Here 10 crystals of three elements are listed with minimum direct gaps. These values were calculated in FLEUR MaX-R8.1 with PBEsol. The crystal structures had been relaxed beforehand with r2SCAN+D3(BJ). The column of mean atomic mass needs no calculation. The formula fixes it.

| crystal | mean atomic mass (u) | minimum direct gap (eV) |
|---|---|---|
| ZrTiS4 (P-3m1) | 45 | 0.34 |
| Zn2PI (P3m1) | 72 | 0.73 |
| ScInSe3 (P3m1) | 79 | 1.20 |
| In2TeSe (P-3m1) | 109 | 0.15 |
| TiPtS4 (P2/m) | 62 | 0.54 |
| BiSBr (Pnma) | 107 | 1.91 |
| HfPtS4 (P2/m) | 84 | 0.90 |
| MgSn5O6 (Cm) | 59 | 1.25 |
| ScInTe3 (P3m1) | 109 | 0.55 |
| Pt2SnS6 (P-31m) | 78 | 1.31 |

In this table the minimum direct gap and the mean atomic mass show no clear relation. The minimum direct gap hardly separates TiPtS4 (0.54 eV) from ScInTe3 (0.55 eV). The mean atomic mass does, at 62 u against 109 u.